### Films that contain nitrogen: calculated work function and density of states near the Fermi level

Calculations with optB88-vdW in SIESTA 5.4.2 provided the work function and density of states near the Fermi level of 7 films that contain nitrogen, which are listed in the table below. All calculations start from structures relaxed beforehand with r2SCAN.

```
crystal	crystal structure	film	work function (eV)	DOS within 0.2 eV of the Fermi level (states/eV per atom)
HfTiCrN3(010)	Imm2	8.6 Å	3.10	0.24
ZrN(001)	rock salt	20.5 Å	2.21	0.35
ZrTi4N5(001)	Immm	22.8 Å	2.90	0.46
HfTi2CN2(10-10)	P-3m1	5.4 Å	3.77	0.55
Nb2Cr2CN(110)	P4mm	6.4 Å	4.04	0.61
TaMoN(101)	P4/nmm	5.7 Å	4.30	0.76
Zr3N2(0001)	R-3c	10.4 Å	4.19	0.76
```

With 4.30 eV, the work function of TaMoN(101) is the largest in the table. That of ZrN(001), 2.21 eV, is the smallest. Crystals with a larger work function tend to have a higher density of states near the Fermi level as well.

One counterexample is HfTiCrN3(010), whose work function of 3.10 eV is larger than that of ZrN(001) (2.21 eV). Its density of states near the Fermi level of 0.24 states/eV per atom is nevertheless lower than the 0.35 states/eV per atom found for ZrN(001). Splitting the table by whether the crystals contain zirconium gives a mean work function of 3.10 eV for those 3 and 3.80 eV for the rest.